# Calculated mean nearest-neighbour distance and density for a set of crystals of space group Pm that contain antimony

Calculations with the unnamed plane-wave code at the PBEsol level supply the mean nearest-neighbour distance and density of the 9 crystals of space group Pm that contain antimony assembled in the table. The mean atomic mass requires no calculation, since it is fixed by the formula of each crystal.

| crystal | mean nearest-neighbour distance (Å) | density (g/cm³) | mean atomic mass (u) |
|---|---|---|---|
| Ba2VSbO6 | 2.00 | 5.168 | 54 |
| Al2In4Sb2PN3 | 2.23 | 5.645 | 69 |
| Al2In2SbAs3 | 2.54 | 4.889 | 79 |
| GaB3Sb2AsP | 2.13 | 5.503 | 56 |
| AlGaIn2SbAs3 | 2.53 | 5.221 | 84 |
| GaIn3Sb4 | 2.74 | 5.665 | 113 |
| Ca2In2SbAs | 2.88 | 4.902 | 84 |
| AlGa2InSb3As | 2.59 | 5.243 | 90 |
| AlGa2InSbAs3 | 2.49 | 5.127 | 78 |

Of the crystals in the table, GaIn3Sb4 has the highest density, at 5.665 g/cm³, while Al2In2SbAs3 has the lowest, at 4.889 g/cm³. The densities do not follow the mean atomic masses in any recognisable way across these crystals.